# Calculated maximum atomic spin moment, gap between filled and empty levels and change in volume per atom of point defects in crystals that contain barium

For this exercise we took 9 point defects in crystals that contain barium and calculated their maximum atomic spin moment, gap between filled and empty levels and change in volume per atom with r2SCAN, using VASP. The results are in the table.

| crystal | crystal structure | defect | max. spin moment of an atom (μB) | gap between filled and empty levels (eV) | change in volume (%) |
|---|---|---|---|---|---|
| BaSi6N8 | Imm2 | 12.5% C | 0.3 | 0.609 | 2.459 |
| BaPS3 | P2_1/c | 25% Ge | 0.1 | 0.400 | 2.191 |
| Ba2ZnGe2O7 | P-42_1m | Sb-doped, cell of 24 atoms | 0.2 | 0.891 | 1.728 |
| BaClF | P4/nmm | 12.5% O | 0.7 | 1.618 | 0.568 |
| BaCl2 | fluorite | 25% K | 0.1 | 0.000 | 0.327 |
| BaO2 | I4/mmm | K-doped, cell of 24 atoms | 0.1 | 0.000 | 0.019 |
| BaSnO3 | cubic perovskite | 12.5% Au | 0.5 | 0.927 | −0.319 |
| BaI2 | P-62m | Se-doped, cell of 27 atoms | 0.4 | 1.092 | −0.762 |
| BaH2 | Pnma | Y-doped, cell of 24 atoms | 0.0 | 0.080 | −6.161 |

The maximum atomic spin moment and the gap between filled and empty levels tended to move together. Crystals whose maximum atomic spin moment was larger mostly had a gap between filled and empty levels that was larger. The trend breaks for BaCl2 with 25% K and Y-doped BaH2. Although the maximum atomic spin moment of BaCl2 with 25% K is larger (0.1 μB, compared with 0.0 μB for Y-doped BaH2), the gap between filled and empty levels of BaCl2 with 25% K is smaller (0.000 eV, compared with 0.080 eV).